I calculated the volume per atom and density of states near the Fermi level of 15 crystals of space group P-3m1 that contain sulfur with r2SCAN in VASP 6.6.1. The results are in the table.

```
crystal    volume per atom (Å³)  DOS within 0.2 eV of the Fermi level (states/eV per atom)
LiCu4S4                   15.84                                                       0.24
Be2PbS3                   16.43                                                       0.07
PdPtS2                    16.55                                                       0.38
NaCu4S4                   16.72                                                       0.25
Cu4AgS4                   16.82                                                       0.24
GaAuS2                    17.92                                                       0.24
Nb2BiSbS4                 21.59                                                       0.20
Hg2PbS3                   22.75                                                       0.12
Y2NbTe2S                  24.23                                                       0.72
Bi2SbS3                   24.29                                                       0.51
SbAs2Te2S                 25.00                                                       0.46
Y2AsTe2S                  25.59                                                       0.80
In3Te2S                   27.61                                                       0.41
Y2SbTe2S                  28.21                                                       0.54
Bi2SbTe2S                 29.63                                                       0.57
```

In most cases, the crystal with the higher density of states near the Fermi level also has the larger volume per atom. PdPtS2 and Hg2PbS3 go against this. The density of states near the Fermi level of PdPtS2 is higher (0.38 states/eV per atom against 0.12 states/eV per atom), but its volume per atom is smaller (16.55 Å³ against 22.75 Å³). Averaged over the 6 crystals that contain tellurium, the volume per atom is 26.71 Å³, against 18.77 Å³ for the rest.